# Computed outward shift of the neighbours, defect formation energy, maximum shift of a host atom and density of states near the Fermi level for a set of point defects in crystals that contain copper

The table lists the outward shift of the neighbours, defect formation energy, maximum shift of a host atom and density of states near the Fermi level of 8 point defects in crystals that contain copper, calculated with PBE in the unnamed plane-wave code.

| crystal | crystal structure | defect | mean outward shift of neighbours (Å) | defect formation energy (eV) | max. shift of a host atom (Å) | DOS within 0.4 eV of the Fermi level (states/eV per atom) |
|---|---|---|---|---|---|---|
| Y3ScCu4 | Im-3m | Y vacancy, cell of 31 atoms | 0.1 | 2.172 | 0.2 | 0.788 |
| FeCuIr4Se8 | F-43m | Se vacancy (next to 1 Fe and 3 Ir), cell of 27 atoms | 0.1 | 3.092 | 0.2 | 0.500 |
| LiZrNbCu | Pmm2 | Nb-on-Li antisite (next to 2 Cu, 2 Li, 6 Nb and 1 Zr), cell of 32 atoms | 0.0 | 0.336 | 0.3 | 0.858 |
| Al2CoCu | P4/mmm | Cu-on-Co antisite, cell of 32 atoms | 0.0 | 0.876 | 0.0 | 0.383 |
| Cu2H | R-3m | Cu vacancy, cell of 35 atoms | 0.0 | 0.553 | 0.2 | 0.173 |
| Cu6SeS5 | P3m1 | Cu vacancy (site 6 of 6), cell of 35 atoms | 0.0 | 0.806 | 0.1 | 0.407 |
| CuAuSnBi | P3m1 | Cu vacancy, cell of 35 atoms | -0.1 | 0.031 | 0.2 | 0.416 |
| AlCu3 | Fm-3m | Cu vacancy (next to 4 Al and 4 Cu), cell of 31 atoms | -0.1 | 0.420 | 0.1 | 0.290 |

Crystals with a higher defect formation energy generally have a larger outward shift of the neighbours as well, though not without exception. The Cu vacancy in AlCu3 does not follow this pattern: its defect formation energy is higher than that of the Nb-on-Li antisite in LiZrNbCu (0.420 eV against 0.336 eV), yet its outward shift of the neighbours is smaller (-0.1 Å against 0.0 Å).

The defects are neutral, and their energies are for atoms exchanged with the pure elements.